We consider 8 films with (100) faces. Their density of states near the Fermi level and work function were computed in Quantum ESPRESSO 7.5 at the WC level and are listed below. A prior relaxation with r2SCAN provided the crystal structures.

```
crystal,crystal structure,film,DOS within 0.2 eV of the Fermi level (states/eV per atom),work function (eV)
Zr2TaGe2(100),P4/mbm,10.4 Å,0.9,3.8
LaCo2B2(100),I4/mmm,7.1 Å,0.8,4.0
TiCoSiGe(100),Pmn2_1,7.6 Å,0.7,4.5
Ni2B(100),I4/mcm,7.4 Å,0.7,4.5
GaNiIrBi(100),Pmn2_1,7.8 Å,0.5,4.3
ZrCuSiAs(100),P4/nmm,7.3 Å,0.5,4.6
RuB2(100),Pmmn,4.3 Å,0.4,5.0
NiSi(100),Pmmn,8.8 Å,0.4,4.8
```

On the whole, the work function is smaller where the density of states near the Fermi level is higher. This is a tendency, not a law. Compare TiCoSiGe(100) and GaNiIrBi(100). The density of states near the Fermi level of TiCoSiGe(100) is higher, at 0.7 states/eV per atom against 0.5 states/eV per atom. Yet its work function is larger: 4.5 eV against 4.3 eV. The work function spans a range from 3.8 eV for Zr2TaGe2(100) to 5.0 eV for RuB2(100).